Table of minimum direct gaps for crystals that contain iodine

For 9 crystals that contain iodine, the minimum direct gaps were calculated at the HSEsol level using VASP. The results are collected in the following table. Structural relaxation was carried out separately, with PBEsol, prior to these calculations. The mean atomic mass column is derived from the formula of each crystal, not calculated.

| crystal | structure | mean atomic mass (u) | minimum direct gap (eV) |
|---|---|---|---|
| Li6HS2I | C2 | 23 | 4.700 |
| Ca2PI | R-3m | 60 | 2.598 |
| Ca2AsI | R-3m | 70 | 2.486 |
| Ca2SbI | R-3m | 82 | 2.113 |
| Tl2IBr | P4/mmm | 154 | 2.099 |
| ScPbSe2I | I-4m2 | 107 | 1.610 |
| ScGeSe2I | I-4m2 | 80 | 1.267 |
| ScSnSe2I | I-4m2 | 90 | 0.862 |
| Cs2SnI6 | Fm-3m | 127 | 0.653 |

In general, the larger the minimum direct gap, the lower the mean atomic mass, although the trend is not strict. The trend does not hold for every pair. Tl2IBr has the larger minimum direct gap (2.099 eV against 0.862 eV), yet its mean atomic mass is higher than that of ScSnSe2I (154 u against 90 u). The minimum direct gap ranges from 0.653 eV for Cs2SnI6 to 4.700 eV for Li6HS2I. In the series ScGeSe2I 1.267 eV, ScSnSe2I 0.862 eV, ScPbSe2I 1.610 eV, one element moves down a group of the periodic table, but the minimum direct gap does not change in one direction throughout.